# Crystals of space group C222: densities of states near the Fermi level

The table below lists the densities of states near the Fermi level of 10 crystals of space group C222, calculated with r2SCAN in the unnamed code. Before these calculations, each structure was relaxed with PBEsol. Mean atomic masses are listed for reference. They follow from the formulas rather than from the calculations.

<table>
<tr><th>crystal</th><th>DOS within 0.2 eV of the Fermi level (states/eV per atom)</th><th>mean atomic mass (u)</th></tr>
<tr><td>NbW2Si6</td><td>0.226</td><td>69.90</td></tr>
<tr><td>NbW2Ge6</td><td>0.311</td><td>99.60</td></tr>
<tr><td>AuPdSn8</td><td>0.342</td><td>125.31</td></tr>
<tr><td>AuPtSn8</td><td>0.347</td><td>134.17</td></tr>
<tr><td>Nb2VSi6</td><td>0.413</td><td>45.03</td></tr>
<tr><td>CuAuSn8</td><td>0.423</td><td>121.02</td></tr>
<tr><td>CuAgSn8</td><td>0.439</td><td>112.11</td></tr>
<tr><td>InSn</td><td>0.456</td><td>116.76</td></tr>
<tr><td>NbGa6W2</td><td>0.565</td><td>97.66</td></tr>
<tr><td>NbAl6W2</td><td>0.713</td><td>69.16</td></tr>
</table>

Whatever the density of states near the Fermi level, the mean atomic mass varies without any evident dependence on it in this set.